# Volume per atom, minimum direct gap and density in crystals of space group C2/m

With r2SCAN+D3(BJ)-ATM in the unnamed code, we calculate the volume per atom, minimum direct gap and density of 11 crystals of space group C2/m and list them below.

| crystal | volume per atom (Å³) | minimum direct gap (eV) | density (g/cm³) |
|---|---|---|---|
| WSeS | 19.601 | 1.671 | 8.33 |
| GaInAg2O4 | 13.230 | 1.300 | 7.28 |
| HfTiO4 | 12.720 | 3.425 | 6.32 |
| Ga2O3 | 10.443 | 3.101 | 5.96 |
| AlGaO3 | 9.956 | 4.493 | 4.83 |
| CuBiCl4 | 25.522 | 0.862 | 4.49 |
| Sc4AlN5 | 10.720 | 1.707 | 4.29 |
| SrCa4O5 | 14.322 | 4.349 | 3.80 |
| V2O5 | 11.801 | 1.792 | 3.66 |
| CuSbCl4 | 24.840 | 0.782 | 3.64 |
| CuAsCl4 | 22.959 | 0.450 | 3.38 |

CuBiCl4 has the largest volume per atom in the table, 25.522 Å³, and AlGaO3 has the smallest volume per atom, 9.956 Å³. The minimum direct gap and the volume per atom mostly move in opposite directions in this table. The tendency fails for SrCa4O5 against Sc4AlN5: the minimum direct gap of SrCa4O5 is larger (4.349 eV versus 1.707 eV), and still its volume per atom is larger (14.322 Å³ versus 10.720 Å³). If we take the 3 crystals that contain copper, their volume per atom averages 24.440 Å³. The rest average 12.849 Å³. Each step down the group raises the volume per atom: CuAsCl4 22.959 Å³, CuSbCl4 24.840 Å³, CuBiCl4 25.522 Å³.